Below you'll find band gap on the k-point mesh and maximum atomic spin moment of 13 crystals of space group Pnma, as calculated with r2SCAN in VASP. For the structures themselves, a prior relaxation with PBE+U was used. Gaps under 0.1 eV are given as zero. The column for mean atomic mass doesn't depend on the calculations at all, only on the formula.

| crystal | mean atomic mass (u) | gap on the k-point mesh (eV) | max. spin moment of an atom (μB) |
|---|---|---|---|
| Na2VO3F | 23.42 | 3.7 | 0.00 |
| MgMnSiO4 | 24.47 | 2.9 | 4.57 |
| LiNiAsO4 | 29.22 | 2.8 | 1.70 |
| SrNiGeO4 | 40.42 | 2.6 | 1.69 |
| LiFeSiO4 | 22.12 | 1.9 | 4.15 |
| VNiAgO4 | 40.21 | 1.9 | 1.68 |
| NaVGeO4 | 30.08 | 0.9 | 1.83 |
| CaMnO3 | 28.60 | 0.8 | 2.88 |
| LiCoCuO2 | 32.28 | 0.7 | 2.57 |
| SrYNiO4 | 42.75 | 0.2 | 0.86 |
| TlFeNiO4 | 54.70 | 0.0 | 4.12 |
| CrHgO2 | 71.15 | 0.0 | 2.88 |
| LiNiCuO2 | 32.24 | 0.0 | 1.04 |

- By and large, the mean atomic mass is lower for crystals whose band gap on the k-point mesh is larger.
- SrNiGeO4 goes against this: its band gap on the k-point mesh is larger than that of CaMnO3 (2.6 eV against 0.8 eV), yet its mean atomic mass is higher, 40.42 u against 28.60 u.
- The same thing happens with LiNiAsO4 and LiFeSiO4. Although LiNiAsO4 has a larger band gap on the k-point mesh (2.8 eV vs. 1.9 eV), its mean atomic mass is higher, with 29.22 u for LiNiAsO4 against 22.12 u for LiFeSiO4.